# Data for films with (11-20) faces: band gap, surface energy and electron affinity

This table holds calculated band gap, surface energy and electron affinity for 14 films with (11-20) faces. I ran the calculations in Quantum ESPRESSO at the PBE level.

```
crystal	crystal structure	film	band gap (eV)	surface energy (J/m²)	electron affinity (eV)
BaCaF4(11-20)	R-3m	6.3 Å	5.223	0.39	1.030
MgSiO3(11-20)	R3c	4.9 Å	3.246	0.98	3.009
GaInSbAs(11-20)	P3m1	4.4 Å	1.558	0.32	3.632
CdSnS3(11-20)	R-3	9.9 Å	1.229	0.26	5.178
CdPbSeS(11-20)	P3m1	6.1 Å	1.179	0.28	3.724
Al2SbAs(11-20)	R3m	8.5 Å	0.927	0.54	4.126
ZnCdO2(11-20)	P3m1	6.9 Å	0.923	0.61	4.899
B2PN(11-20)	P3m1	5.8 Å	0.866	-0.52	4.409
CdPbTe2(11-20)	R-3m	9.0 Å	0.738	0.15	4.052
Ga2In3As3P2(11-20)	R3m	6.3 Å	0.600	0.52	4.506
Sn4PbTe2S3(11-20)	R3m	6.5 Å	0.510	0.31	3.893
Ga4InAs5(11-20)	R3m	6.2 Å	0.412	0.54	4.575
Ga5BiSb4(11-20)	R3m	8.9 Å	0.409	0.39	4.017
B3SbP2(11-20)	P3m1	6.8 Å	0.270	1.20	4.792
```

Knowing the band gap of a crystal in this table tells little about its surface energy. The surface energy ranges from −0.52 J/m² for B2PN(11-20) to 1.20 J/m² for B3SbP2(11-20).